This table lists the volume per atom, electronic permittivity and band gap of 15 crystals that contain selenium. The values were calculated with PBEsol in VASP 6.6.1.

\begin{tabular}{lrrrr}
\hline
crystal & structure & volume per atom (Å³) & electronic relative permittivity & band gap (eV) \\
\hline
SeO2 & P2\_12\_12\_1 & 14.559 & 4.5 & 3.16 \\
Li6SeS2 & I4/mmm & 15.864 & 4.1 & 2.99 \\
Li4SeS & R-3m & 16.275 & 4.2 & 2.83 \\
SrZrSeO2 & P4/mmm & 18.634 & 6.2 & 1.80 \\
Be2TeSe & P-4m2 & 19.451 & 6.9 & 1.70 \\
Mg3ZnSe3S & Amm2 & 19.624 & 7.3 & 1.27 \\
Sr2CdSe2F2 & P-4m2 & 21.768 & 5.0 & 1.89 \\
Mg3ZnSeS3 & Pmm2 & 22.465 & 4.7 & 2.52 \\
NaAsSe2 & R3m & 22.923 & 14.4 & 0.48 \\
Mg3CdSeS3 & Pmm2 & 23.873 & 4.8 & 1.97 \\
MgCdSe2 & I-42d & 27.142 & 5.9 & 1.49 \\
Sr2CaSe3 & P-3m1 & 28.331 & 5.6 & 1.95 \\
Mg2TeSe & Cm & 29.569 & 5.3 & 1.99 \\
NbAg3Te3Se & R3m & 30.252 & 7.6 & 0.95 \\
Ba4Te3Se & Pm-3m & 40.286 & 6.1 & 1.52 \\
\hline
\end{tabular}

Among these crystals, the electronic permittivity is highest for NaAsSe2, with 14.4. It is lowest for Li6SeS2, with 4.1. In most cases, a higher electronic permittivity goes with a smaller band gap. The trend does not hold for SrZrSeO2 and MgCdSe2. SrZrSeO2 has an electronic permittivity of 6.2, while MgCdSe2 has 5.9. However, SrZrSeO2 has a band gap of 1.80 eV, which is larger than the 1.49 eV of MgCdSe2. Calculations of this kind do not show whether all of these crystals can be made. Some of them exist only on paper.